## Computed effective electron mass and band gap of selected sheets that contain gallium

Calculations with GLLB-SC in GPAW supplied the effective electron mass and band gap shown below for 6 sheets that contain gallium. The geometries were taken from an earlier relaxation with r2SCAN+D3(BJ).

\begin{tabular}{lrrr}
\hline
crystal & form & electron mass (mₑ) & band gap (eV) \\
\hline
GaS & single layer & 0.549 & 3.950 \\
Ga2SeS & 2 layers & 0.472 & 2.950 \\
GaTe & single layer & 0.316 & 2.332 \\
Ga4Se3S & 2 layers & 0.254 & 2.773 \\
Ga2TeSe & 2 layers & 0.165 & 1.710 \\
GaSe & 3 layers & 0.154 & 2.316 \\
\hline
\end{tabular}

In this table the largest band gap belongs to GaS (3.950 eV) and the smallest to Ga2TeSe (1.710 eV). A larger effective electron mass generally goes with a larger band gap in this table, with some exceptions. Compared with Ga4Se3S, GaTe has the larger effective electron mass (0.316 mₑ against 0.254 mₑ) and yet the smaller band gap (2.332 eV against 2.773 eV).